Table of minimum direct gaps for crystals of four elements

The table lists the minimum direct gaps of 9 crystals of four elements, calculated with HSE06@PBE in GPAW. All structures used here had first been relaxed with PBE. Mean atomic masses are given by the formula of each crystal and are not calculated results.

| crystal | structure | minimum direct gap (eV) | mean atomic mass (u) |
|---|---|---|---|
| NaLaTeSe | R3m | 3.163 | 92.1 |
| Li2MgSi2O6 | R-3 | 5.575 | 17.3 |
| Na2Tl2PBr | P4mm | 0.922 | 94.3 |
| Li2TaNbO6 | R-3 | 4.844 | 38.4 |
| AlIn2As2P | Cm | 1.096 | 72.9 |
| TaAlPb2O6 | Pmm2 | 3.025 | 71.8 |
| HfZn4SnO8 | P2/m | 3.197 | 49.1 |
| MgZn2CdSe4 | P3m1 | 1.751 | 72.9 |
| SiGeSnO6 | P2 | 4.523 | 35.0 |

Crystals with a higher mean atomic mass tend to have a smaller minimum direct gap, though not without exception. Compare NaLaTeSe and AlIn2As2P: the first has the higher mean atomic mass, 92.1 u against 72.9 u, but its minimum direct gap is larger, 3.163 eV against 1.096 eV.